Here we collect calculated band gap, density and mean nearest-neighbour distance for 11 crystals that contain oxygen. The calculations used LDA and were run in VASP. The mean atomic mass is included for reference. It is fixed by the formula, not computed.

```
crystal,mean atomic mass (u),band gap (eV),density (g/cm³),mean nearest-neighbour distance (Å)
HfWO5 (Cc),63.2,1.973,8.89,1.8553
PbTiO3 (R3m),60.6,1.898,8.42,1.9923
Zr5Sn3O (P6_3/mcm),92.0,0.000,8.11,2.6454
TiMn2AuO4 (Pmmm),52.3,0.000,7.79,2.0215
BaCaRu2O6 (I-42m),47.6,0.000,6.78,2.0568
MgRh2O4 (spinel),42.0,1.043,6.46,1.9996
MgCdO2 (P4/nmm),42.2,0.788,6.32,2.0971
CsCeO2 (P4/mmm),76.3,0.000,5.97,2.4191
Zn2AlAgO4 (I-42m),41.2,0.278,5.85,1.8746
Mg2ZrGeO6 (R3),30.8,4.189,5.00,1.9410
RbZnCO3F (P-6m2),32.8,1.081,4.32,1.7039
```

Crystals with a larger band gap mostly have a smaller mean nearest-neighbour distance, though this is a tendency and not a strict rule. The trend does not hold for Mg2ZrGeO6 and RbZnCO3F. The band gap is 4.189 eV for Mg2ZrGeO6 and 1.081 eV for RbZnCO3F, while the mean nearest-neighbour distance is 1.9410 Å and 1.7039 Å respectively, so the mean nearest-neighbour distance of Mg2ZrGeO6 is larger. The mean band gap is 2.007 eV for the 3 crystals that contain magnesium and 0.654 eV for all others.

One should expect band gaps from LDA to be smaller than measured band gaps. LDA usually gives volumes slightly smaller than measured, and so densities slightly too high.